### Summary of volume per atom, band gap and formation energy for crystals of space group R-3

The table lists the volume per atom, band gap and formation energy of 10 crystals of space group R-3, calculated with PBE in VASP.

```
crystal     volume per atom (Å³)  band gap (eV)  formation energy (eV/atom)
Zr8O13                      14.7            0.8                       -3.11
LiMo6S8                     18.4            0.0                       -0.78
PdPt3Bi8                    26.6            0.0                       -0.22
MnCrO3                       9.9            0.0                       -1.77
La2WS6                      22.4            0.0                       -1.28
HfCoO3                      11.6            0.3                       -2.29
CaLi2Si2O6                  13.4            3.2                       -2.46
La2CoNiTe6                  26.4            0.0                       -0.76
KSbP2O8                     14.8            2.9                       -2.01
FeNiC2O6                     9.6            0.0                       -1.18
```

At the top of the range in formation energy stood PdPt3Bi8 with -0.22 eV/atom, and at the bottom Zr8O13 with -3.11 eV/atom. Where the band gap was larger, the formation energy was usually lower. One exception was CaLi2Si2O6: its band gap was larger than that of Zr8O13 (3.2 eV against 0.8 eV), yet its formation energy was higher (-2.46 eV/atom against -3.11 eV/atom). The mean formation energy was -2.14 eV/atom for the 6 crystals that contain oxygen, against -0.76 eV/atom for the rest.